## The volume per atom and formation energy of crystals of four elements

For 9 crystals of four elements, the following table gives the volume per atom and formation energy as calculated with PBE in VASP 6.6.1. The formula fixes the mean atomic mass, so this column does not depend on the calculations.

```
crystal	structure	mean atomic mass (u)	volume per atom (Å³)	formation energy (eV/atom)
GaIn2Sb2P	Cm	95.64	30.67	-0.160
Cd4Ni2Te3Se3	Pm	98.89	28.76	-0.286
Al3GaAsP3	Pmm2	39.81	21.50	-0.537
Li2Cu2MoS4	I-42m	40.57	18.69	-0.527
Tm2Hf2Mn4Si7	I4/mmm	74.08	15.16	-0.625
CoNi2Ir3Si3	P3m1	93.03	14.50	-0.118
HfTi2NbO8	Pm	41.26	11.56	-3.030
Zr2Nb4C3N3	P3m1	52.68	11.46	-0.981
ZrTi2NbB8	Cmmm	30.53	9.19	-0.957
```

The formation energy is highest for CoNi2Ir3Si3, at -0.118 eV/atom, and lowest for HfTi2NbO8, at -3.030 eV/atom. In most cases, a crystal with a larger volume per atom also has a higher formation energy. Compared with CoNi2Ir3Si3, Al3GaAsP3 has a larger volume per atom, 21.50 Å³ against 14.50 Å³, but a formation energy that is lower, -0.537 eV/atom against -0.118 eV/atom. With 11.56 Å³ and 11.46 Å³, the volume per atom of HfTi2NbO8 and Zr2Nb4C3N3 is almost equal, while the formation energy is -3.030 eV/atom for HfTi2NbO8 and -0.981 eV/atom for Zr2Nb4C3N3. Averaged over the 3 crystals that contain niobium, the formation energy is -1.656 eV/atom, compared with -0.376 eV/atom for the rest.